**Calculated longitudinal speed of sound and basal-plane lattice thermal conductivity at 300 K of crystals that contain oxygen**

The longitudinal speed of sound and basal-plane lattice thermal conductivity at 300 K reported here for 12 crystals that contain oxygen are calculated values. They were obtained with UPET 0.3.1, using PET-OMat-S.

```
crystal    structure  longitudinal speed of sound (km/s)  basal-plane lattice thermal conductivity at 300 K (W/(m K))
BPO4             I-4                                 7.5                                                        50.17
AlBO3           R-3c                                10.2                                                        35.23
MgAlInO4         R3m                                 7.2                                                        21.58
CdP2O6         P-31m                                 7.3                                                        18.45
MgGeO3           R-3                                 7.7                                                        13.26
AlInCdO4         R3m                                 5.8                                                        12.09
CdAs2O6        P-31m                                 6.0                                                        11.03
LiPbBO4          I-4                                 4.5                                                         6.89
KAlC2O6          R-3                                 6.5                                                         6.38
Ba2TiSnO6       P4mm                                 6.1                                                         5.42
RbAlC2O6         R-3                                 5.9                                                         4.51
CsAlC2O6         R-3                                 5.4                                                         3.58
```

With 50.17 W/(m K), BPO4 has the highest basal-plane lattice thermal conductivity at 300 K of all crystals in the table, whereas the basal-plane lattice thermal conductivity at 300 K of CsAlC2O6 is lowest, at 3.58 W/(m K). Where the basal-plane lattice thermal conductivity at 300 K is higher, the longitudinal speed of sound is mostly higher too. Counter to this tendency, the longitudinal speed of sound of AlInCdO4 (5.8 km/s) is lower than that of KAlC2O6 (6.5 km/s), even though the basal-plane lattice thermal conductivity at 300 K of AlInCdO4 is higher (12.09 W/(m K) vs 6.38 W/(m K)). The basal-plane lattice thermal conductivity at 300 K decreases steadily in the series KAlC2O6 6.38 W/(m K), RbAlC2O6 4.51 W/(m K), CsAlC2O6 3.58 W/(m K), where a single element is replaced by successively heavier members of its group. The mean basal-plane lattice thermal conductivity at 300 K amounts to 30.76 W/(m K) for the 3 crystals that contain boron and to 10.70 W/(m K) for all other crystals in the table.